**Formation energy and density of states near the Fermi level of crystals that contain tungsten**

Using VASP 6.6.1 at the SOGGA11 level, we calculated the formation energy and density of states near the Fermi level of 9 crystals that contain tungsten. The values are listed below. No calculation was needed for the mean atomic mass, which is obtained from the formula.

| crystal | mean atomic mass (u) | formation energy (eV/atom) | DOS within 0.2 eV of the Fermi level (states/eV per atom) |
|---|---|---|---|
| W3MoN4 (P-6m2) | 87.9 | -0.240 | 0.487 |
| HfWSiC (R3m) | 100.6 | -0.455 | 0.251 |
| CoPd2W2Si4 (P3m1) | 83.5 | 0.088 | 0.652 |
| ZrWSiC (R3m) | 78.8 | -0.482 | 0.316 |
| TaWSiC (R3m) | 101.2 | -0.238 | 0.731 |
| TiWSiC (R3m) | 68.0 | -0.456 | 0.697 |
| Al2WMo5 (P-4m2) | 89.7 | -0.235 | 0.460 |
| CoNi2W2Si4 (P3m1) | 72.9 | -0.009 | 0.400 |
| CoPt2W2Si4 (P3m1) | 103.2 | -0.059 | 0.502 |

CoPd2W2Si4 has the highest formation energy in the table, at 0.088 eV/atom, whereas the lowest formation energy belongs to ZrWSiC, at -0.482 eV/atom. In this table there is no clear relation between the density of states near the Fermi level and the formation energy. The mean formation energy is 0.007 eV/atom among the 3 crystals that contain cobalt and -0.351 eV/atom among the remainder.

Calculations of this kind do not tell us whether all of these crystals can actually be made, and some of them exist only on paper.